## Computed mean nearest-neighbour distance and work function of films with (0001) faces

Unnamed-code calculations at the r2SCAN level provide the mean nearest-neighbour distance and work function listed here for 12 films with (0001) faces.

| crystal | crystal structure | film | mean nearest-neighbour distance (Å) | work function (eV) |
|---|---|---|---|---|
| Ti2O3(0001) | R-3c | 4.6 Å | 1.8736 | 3.07 |
| Ni3S2(0001) | R32 | 7.1 Å | 2.2042 | 5.36 |
| Zr3C2(0001) | R-3c | 10.7 Å | 2.2610 | 4.44 |
| Al4CoIr2(0001) | R-3m | 6.6 Å | 2.4685 | 4.44 |
| WSiGe(0001) | P3_212 | 11.1 Å | 2.5108 | 4.35 |
| InNi3(0001) | P6_3/mmc | 6.2 Å | 2.5140 | 4.66 |
| Ga3Pt2(0001) | P-3m1 | 15.8 Å | 2.5487 | 4.50 |
| InCu2Sn2(0001) | – | 13 Å, In at the surface | 2.6259 | 4.05 |
| TaGeAs(0001) | – | 9 Å, As at the surface | 2.6387 | 4.49 |
| Te(0001) | P3_221 | 13.9 Å | 2.7380 | 4.63 |
| Pt2Bi3Sb(0001) | R-3 | 11.9 Å | 2.7452 | 4.22 |
| Ba2Sr7(0001) | P-3m1 | 12.3 Å | 4.0730 | 2.54 |

No clear relation between mean nearest-neighbour distance and work function can be seen in this table. Work function ranges from 2.54 eV for Ba2Sr7(0001) to 5.36 eV for Ni3S2(0001).